The following table summarises calculated mean nearest-neighbour distance, density of states near the Fermi level and work function for 7 films that contain hafnium, obtained with PBEsol in GPAW.

| crystal | crystal structure | film | mean nearest-neighbour distance (Å) | DOS within 0.2 eV of the Fermi level (states/eV per atom) | work function (eV) |
|---|---|---|---|---|---|
| HfNiSiGe(100) | Pmn2_1 | 5.8 Å | 2.46 | 0.59 | 4.30 |
| HfTiRu2(110) | – | 9 Å, Ti at the surface | 2.62 | 0.73 | 4.56 |
| HfVAs(001) | – | 7 Å, As at the surface | 2.63 | 0.60 | 2.90 |
| Zr2Hf3C5(010) | Immm | 6.9 Å | 2.27 | 0.16 | 3.97 |
| HfCu(110) | CsCl type | 9.0 Å | 2.65 | 1.22 | 3.95 |
| HfSi(100) | Pnma | 13.7 Å | 2.55 | 0.51 | 2.83 |
| HfTi2Si6(100) | – | 7 Å, Hf at the surface | 2.49 | 0.66 | 3.74 |

The density of states near the Fermi level ranges from 0.16 states/eV per atom for Zr2Hf3C5(010) to 1.22 states/eV per atom for HfCu(110). In these crystals, a larger mean nearest-neighbour distance generally goes along with a higher density of states near the Fermi level. The trend does not hold for every pair. For HfVAs(001) the mean nearest-neighbour distance is 2.63 Å, larger than the 2.62 Å of HfTiRu2(110), but the density of states near the Fermi level of HfVAs(001) is 0.60 states/eV per atom, which is lower than the 0.73 states/eV per atom found for HfTiRu2(110).